We calculated the band gaps of 8 crystals of space group Pm that contain boron with PBEsol in Quantum ESPRESSO 7.5 and give the results in the table. The crystal structures were relaxed beforehand with PBE, a different method from the one used for these values. Mean atomic masses are given for comparison. They follow from the formula and are not an output of the calculations.

| crystal | band gap (eV) | mean atomic mass (u) |
|---|---|---|
| ScAl2BN4 | 3.084 | 21 |
| Al2GaBN4 | 3.152 | 24 |
| Sc2GaBN4 | 1.788 | 28 |
| CrCoNi2B4 | 0.000 | 34 |
| FeCoNi2B4 | 0.000 | 34 |
| Ti3NbB4 | 0.000 | 35 |
| CoNi2RuB4 | 0.000 | 40 |
| Ga3In4BN8 | 0.323 | 49 |

Crystals with a larger band gap mostly have a lower mean atomic mass, though not in every case. Compare Ga3In4BN8 and CrCoNi2B4: the band gap is 0.323 eV for Ga3In4BN8 and 0.000 eV for CrCoNi2B4, while the mean atomic mass is 49 u and 34 u. So here the larger band gap goes with the higher mean atomic mass.